### Calculated effective hole mass and mean nearest-neighbour distance for single layers that contain sulfur

The table below lists 11 single layers that contain sulfur with their effective hole mass and mean nearest-neighbour distance, all calculated with PBEsol in GPAW.

```
crystal,hole mass (mₑ),mean nearest-neighbour distance (Å)
Zr3HfSe6S2,0.17,2.61
Hf4TeSe3S4,0.19,2.58
Zr8TeSe3S12,0.19,2.57
Hf4SeS7,0.23,2.54
CdSnS2,0.61,2.49
Zr2TiSnS8,0.33,2.49
WMo3Se6S2,0.59,2.45
W3SeS5,0.42,2.41
Pt3SnS8,0.63,2.40
GaS,3.20,2.35
HgPSe2S,0.41,2.21
```

Zr3HfSe6S2 has the largest mean nearest-neighbour distance of the table, 2.61 Å. At the other end is HgPSe2S, with 2.21 Å. Crystals with a larger effective hole mass mostly have a smaller mean nearest-neighbour distance, although this is a tendency rather than a strict rule. Compare CdSnS2 with HgPSe2S. Although the effective hole mass of CdSnS2 (0.61 mₑ) is larger than that of HgPSe2S (0.41 mₑ), the mean nearest-neighbour distance of CdSnS2 (2.49 Å) is larger than that of HgPSe2S (2.21 Å).